# Crystals of two elements and their calculated c-axis product of resistivity and mean free path and c-axis Drude plasma energy

The following table gives calculated values of c-axis product of resistivity and mean free path and c-axis Drude plasma energy for 11 crystals of two elements. The calculations were carried out in VASP at the LDA level.

```
crystal            c-axis product of resistivity and mean free path (×10⁻¹⁶ Ω m²)  c-axis Drude plasma energy (eV)
NbMo2 (CdI2 type)                                                           6.364                             8.46
NbMo (P4/mmm)                                                               5.503                             8.87
CoW (P4/mmm)                                                                8.533                             5.70
MoSi2 (I4/mmm)                                                             41.182                             2.78
AgPt (P4/mmm)                                                              14.073                             5.40
IrW (P4/mmm)                                                                9.295                             7.00
RhIr (P4/mmm)                                                               3.760                             9.94
WP (WC type)                                                                8.000                             6.78
RhW (P4/mmm)                                                                8.198                             6.97
TiGa (P4/mmm)                                                              12.300                             4.34
TaP (WC type)                                                              36.867                             2.62
```

A general tendency emerges from the data, in that a smaller c-axis product of resistivity and mean free path is usually found in crystals with a higher c-axis Drude plasma energy. Not all crystals follow the trend, as IrW and WP show. The c-axis Drude plasma energy is higher for IrW (7.00 eV versus 6.78 eV), but the c-axis product of resistivity and mean free path of IrW, 9.295 ×10⁻¹⁶ Ω m², is larger than that of WP, 8.000 ×10⁻¹⁶ Ω m². The c-axis product of resistivity and mean free path spans a range from 3.760 ×10⁻¹⁶ Ω m² for RhIr up to 41.182 ×10⁻¹⁶ Ω m² for MoSi2. In CoW 8.533 ×10⁻¹⁶ Ω m², RhW 8.198 ×10⁻¹⁶ Ω m², IrW 9.295 ×10⁻¹⁶ Ω m², where only one element changes from one member of its group to the next, the c-axis product of resistivity and mean free path does not vary monotonically.